**Computed gap between filled and empty levels and maximum atomic spin moment for point defects in crystals that contain silicon**

For 12 point defects in crystals that contain silicon, the gap between filled and empty levels and maximum atomic spin moment given below were obtained from PBEsol calculations carried out in VASP.

```
crystal    crystal structure                             defect  gap between filled and empty levels (eV)  max. spin moment of an atom (μB)
Si7Ge                  P-43m  Si interstitial, cell of 33 atoms                                      0.00                              0.00
Mg2SiGeN4                 Pc         In-doped, cell of 32 atoms                                      0.00                              0.12
Si5SnN8                   Pm                            4.17% O                                      0.02                              0.24
FeSi                   P2_13                           6.25% Co                                      0.00                              0.25
HfTi2SiO8                 Pm                            6.25% F                                      0.00                              0.30
ThHfSi2O8              I-4m2          P-doped, cell of 36 atoms                                      0.64                              0.30
Tl2SiF6                Fm-3m       Tl vacancy, cell of 35 atoms                                      0.03                              0.43
Si3N4                  I-43d       Si vacancy, cell of 27 atoms                                      0.00                              0.43
Mg2SiO4                P-3m1          N-doped, cell of 42 atoms                                      0.75                              0.51
HfSi3O8                   C2          N-doped, cell of 24 atoms                                      0.59                              0.52
Si2GeSnO8                 Pm                            12.5% N                                      0.33                              0.55
SiO2                  rutile          V-doped, cell of 48 atoms                                      0.64                              0.98
```

With 0.98 μB, V-doped SiO2 has the largest maximum atomic spin moment of all entries, whereas the maximum atomic spin moment of the Si interstitial in Si7Ge, 0.00 μB, is the smallest. A larger gap between filled and empty levels is, for most entries, accompanied by a larger maximum atomic spin moment. One exception concerns Si5SnN8 with 4.17% O and the Si vacancy in Si3N4. The gap between filled and empty levels is larger for Si5SnN8 with 4.17% O (0.02 eV) than for the Si vacancy in Si3N4 (0.00 eV), whereas the maximum atomic spin moment is smaller for Si5SnN8 with 4.17% O (0.24 μB) than for the Si vacancy in Si3N4 (0.43 μB). Averaged over the 6 crystals that contain oxygen, the maximum atomic spin moment is 0.53 μB. For the remaining crystals the mean is 0.24 μB.